Crystals that contain nickel: maximum zone-centre phonon frequency without LO shift, formation energy and density

For 8 crystals that contain nickel, the following table gives the maximum zone-centre phonon frequency without LO shift, formation energy and density as calculated with PET-OMat-S in UPET.

| crystal | structure | max. phonon at Γ, no LO shift (cm⁻¹) | formation energy (eV/atom) | density (g/cm³) |
|---|---|---|---|---|
| NiRu | CsCl type | 219.74 | 0.2717 | 10.76 |
| VNiAg | Imm2 | 248.94 | 0.1680 | 8.73 |
| Co3NiSn2 | Amm2 | 235.90 | 0.0940 | 9.38 |
| Ni3Cu7Ag2 | P-4m2 | 246.24 | 0.0906 | 9.28 |
| Al4NiCu | Cmmm | 366.05 | -0.2253 | 4.08 |
| TiNi2Cu | Heusler | 253.28 | -0.2895 | 7.81 |
| Co2NiSi | Heusler | 308.41 | -0.2928 | 7.96 |
| CeAl3NiPd | P6_3/mmc | 441.59 | -0.6950 | 6.19 |

- The density ranges from 4.08 g/cm³ for Al4NiCu to 10.76 g/cm³ for NiRu.
- Where the density is higher, the maximum zone-centre phonon frequency without LO shift is mostly lower.
- Co2NiSi and TiNi2Cu go against this tendency: Co2NiSi has the higher density (7.96 g/cm³ against 7.81 g/cm³), yet its maximum zone-centre phonon frequency without LO shift is higher (308.41 cm⁻¹ against 253.28 cm⁻¹).